For 13 crystals of space group Cc, the table gives the volume per atom, density and minimum direct gap. These are calculated values, obtained with PBE in Quantum ESPRESSO. The mean atomic mass column is derived from the formula and is not a computed property.

```
crystal   volume per atom (Å³)  density (g/cm³)  mean atomic mass (u)  minimum direct gap (eV)
SiO2                      15.7             2.12                 20.03                     5.57
GeCO4                     12.7             3.23                 24.77                     3.61
SiGeO4                    16.1             2.84                 27.45                     4.33
Al2S3                     22.5             2.22                 30.03                     2.83
AlInO3                    15.4             4.09                 37.96                     2.33
TiRuO3                    10.4             6.29                 39.39                     0.87
Ga2S3                     22.9             3.42                 47.13                     1.67
NbBiO5                    13.4             6.78                 54.55                     0.70
Hf2SiN4                   11.9             8.81                 63.01                     2.47
HfWO5                     12.8             8.22                 63.19                     2.35
In2S3                     28.1             3.85                 65.16                     1.01
InHgAsS3                  26.6             5.07                 81.09                     0.95
BiSbTe3                   35.5             6.68                142.71                     0.47
```

Crystals with a higher density tend to have a higher mean atomic mass as well, though the trend has exceptions. There are exceptions, TiRuO3 among them. Its density (6.29 g/cm³) is higher than that of In2S3 (3.85 g/cm³), while its mean atomic mass (39.39 u) is lower than that of In2S3 (65.16 u). In2S3 is the less dense of the two even though its atoms are heavier than those of TiRuO3. The reason is that they take up more room, 28.1 Å³ per atom against 10.4 Å³, and density is mean atomic mass divided by volume per atom.